**Band gap and density of selected crystals that contain selenium**

For 12 crystals that contain selenium we give the band gap and density. All values were computed with PBE using Quantum ESPRESSO.

| crystal | structure | band gap (eV) | density (g/cm³) |
|---|---|---|---|
| CsFe2Se3 | Cmcm | 0.00 | 4.6 |
| SnSe2 | I-42d | 1.26 | 4.4 |
| Zn3CdSe2S2 | Cmm2 | 1.16 | 4.7 |
| Cd2SeO | R-3m | 0.00 | 7.2 |
| SrHfSb2Se2 | P4mm | 0.00 | 7.0 |
| BeCdTeSe | Pmm2 | 0.94 | 5.3 |
| Zr2InSe3 | P-3m1 | 0.00 | 6.0 |
| ZnCdSe2 | Cm | 0.72 | 5.2 |
| Hg4Te2SeS | P3m1 | 0.00 | 7.4 |
| AlAuSe2 | P3m1 | 0.00 | 5.9 |
| Ga2Se3 | R-3c | 0.00 | 5.6 |
| PtTeSe | P-3m1 | 0.00 | 9.5 |

The density tends to fall as the band gap rises. The tendency does not hold for BeCdTeSe and CsFe2Se3. Although BeCdTeSe has the larger band gap of the two (0.94 eV, 0.00 eV), its density of 5.3 g/cm³ is higher than the 4.6 g/cm³ of CsFe2Se3. PtTeSe has the highest density in the table (9.5 g/cm³) and SnSe2 the lowest (4.4 g/cm³).